## Calculated lattice parameter b and lattice parameter a of crystals of space group P2_1/m that contain tellurium

The table lists lattice parameter b and lattice parameter a for 9 crystals of space group P2_1/m that contain tellurium, all calculated with PBE+D3(BJ) in GPAW.

| crystal | b (Å) | a (Å) |
|---|---|---|
| HfTeS2 | 3.7072 | 5.05 |
| Mo2TeS3 | 3.2309 | 5.56 |
| MoTeSe | 3.2786 | 6.28 |
| WMoTe4 | 3.4720 | 6.30 |
| MoTe2 | 3.4642 | 6.33 |
| NbWTe4 | 3.4821 | 6.45 |
| SbAsTe2Se | 4.0559 | 7.04 |
| InSbTe2Se | 4.1621 | 7.24 |
| BiSbTe2Se | 4.2370 | 7.35 |

A tendency is clear: where the lattice parameter b is larger, the lattice parameter a is mostly larger too. HfTeS2 runs against this: its lattice parameter b is larger than that of MoTe2 (3.7072 Å against 3.4642 Å), yet its lattice parameter a, 5.05 Å, is smaller than the 6.33 Å of MoTe2. Taking the 3 crystals that contain antimony as one group, their mean lattice parameter a is 7.21 Å, against 6.00 Å for the rest.